The surface energy and mean nearest-neighbour distance in the following table were computed in the unnamed code with r2SCAN, for 10 films with (111) faces.

| crystal | crystal structure | film | surface energy (J/m²) | mean nearest-neighbour distance (Å) |
|---|---|---|---|---|
| Sn(111) | fcc | 8.4 Å | 0.27 | 3.1591 |
| LaPd3(111) | Cu3Au type | 12.2 Å | 1.21 | 2.9042 |
| Cu3Pt(111) | Cu3Au type | 4.3 Å | 1.66 | 2.5457 |
| MnPt3(111) | Cu3Au type | 6.8 Å | 1.80 | 2.7380 |
| Ac3La(111) | Cu3Au type | 6.3 Å | 0.60 | 3.6629 |
| In(111) | bcc | 4.3 Å | 0.46 | 3.2665 |
| Co(111) | fcc | 8.1 Å | 2.41 | 2.4113 |
| Mo(111) | bcc | 4.5 Å | 3.18 | 2.4535 |
| Ti3Ag(111) | Cu3Au type | 7.0 Å | 1.87 | 2.8521 |
| VIr3(111) | Cu3Au type | 4.4 Å | 2.62 | 2.4908 |

Crystals with a larger mean nearest-neighbour distance mostly have a lower surface energy. Compare Ac3La(111) and Sn(111): the mean nearest-neighbour distance is larger for Ac3La(111) (3.6629 Å, against 3.1591 Å), but the surface energy is higher (0.60 J/m², against 0.27 J/m²). A further case is Ti3Ag(111) compared with Cu3Pt(111). Their mean nearest-neighbour distance values are 2.8521 Å and 2.5457 Å, so the larger mean nearest-neighbour distance belongs to Ti3Ag(111), while their surface energy values are 1.87 J/m² and 1.66 J/m², which means the surface energy of Ti3Ag(111) is higher.